Consider the 15 crystals of the Cu3Au type that contain phosphorus in the table below, whose density and lattice parameter a have been obtained from PBE calculations run in VASP. Only the mean atomic mass does not stem from the calculations, since the formula already determines it.

\begin{tabular}{lrrr}
\hline
crystal & mean atomic mass (u) & density (g/cm³) & a (Å) \\
\hline
PC3 & 16.75 & 3.2 & 3.26 \\
Si3P & 28.81 & 3.3 & 3.89 \\
AlP3 & 29.98 & 3.3 & 3.92 \\
BP3 & 25.93 & 3.4 & 3.70 \\
B3P & 15.85 & 3.4 & 3.13 \\
P3N & 26.73 & 3.5 & 3.69 \\
RbP3 & 44.60 & 3.6 & 4.37 \\
GaP3 & 40.66 & 4.2 & 3.99 \\
CuP3 & 39.12 & 4.5 & 3.85 \\
ZrP3 & 46.04 & 4.7 & 4.01 \\
NdP3 & 59.29 & 5.2 & 4.22 \\
Ga3P & 60.04 & 5.4 & 4.19 \\
MoP3 & 47.22 & 5.5 & 3.86 \\
Zn3P & 56.78 & 6.0 & 3.97 \\
BiP3 & 75.48 & 6.5 & 4.27 \\
\hline
\end{tabular}

There is a general tendency for the lattice parameter a to be larger in crystals whose mean atomic mass is higher, even if not every pair follows it. One exception is Ga3P compared with RbP3. Its mean atomic mass of 60.04 u exceeds the 44.60 u of RbP3, while its lattice parameter a of 4.19 Å is smaller than the 4.37 Å of RbP3.

The same kind of reversal occurs for MoP3 relative to GaP3. Here MoP3 is the crystal with the higher mean atomic mass, 47.22 u as opposed to 40.66 u, while its lattice parameter a turns out to be smaller than that of GaP3 (3.86 Å against 3.99 Å). The lattice parameter a is largest for RbP3, at 4.37 Å, and smallest for B3P, at 3.13 Å.